# Minimum direct gap and effective electron mass of single layers from calculation

For 6 single layers, the table reports minimum direct gap and effective electron mass. All entries come from LDA calculations run in GPAW 26.7.0. Structures used here were relaxed beforehand with PBE+D3(BJ).

```
crystal,minimum direct gap (eV),electron mass (mₑ)
GaSe,2.012,0.15
MgHgI4,1.940,0.54
Ga3InSe4,1.774,0.15
BiAsTeSe2,1.139,0.09
Sb2S3,0.964,0.15
GeSn2Se4S2,0.327,0.34
```

Between minimum direct gap and effective electron mass, the table shows no evident link. Values of minimum direct gap range from 0.327 eV for GeSn2Se4S2 up to 2.012 eV for GaSe.